## Table of maximum atomic spin moment and band gap for crystals of three elements

This table covers 6 crystals of three elements. Their maximum atomic spin moment and band gap were obtained from calculations with rVV10+U in VASP. The crystal structures were relaxed beforehand with PBEsol. The mean atomic mass is given by the composition alone and requires no calculation of the crystal.

```
crystal          mean atomic mass (u)  max. spin moment of an atom (μB)  band gap (eV)
BiFeO3 (R3m)                       63                              4.46          1.388
Mn2SeO (P-4m2)                     51                              4.31          0.406
K2MnF6 (Fm-3m)                     27                              2.90          3.594
Rb2MnF6 (Fm-3m)                    38                              2.90          3.649
Na2MnF6 (Fm-3m)                    24                              2.89          3.492
Cs2MnF6 (Fm-3m)                    48                              2.89          3.534
```

Although their maximum atomic spin moment is almost equal (2.90 μB for K2MnF6, 2.89 μB for Cs2MnF6), the two crystals differ markedly in mean atomic mass, with 27 u and 48 u. A larger maximum atomic spin moment tends to go with a higher mean atomic mass, although not in every case. K2MnF6 has a larger maximum atomic spin moment than Cs2MnF6 (2.90 μB against 2.89 μB), yet its mean atomic mass is lower, at 27 u against 48 u.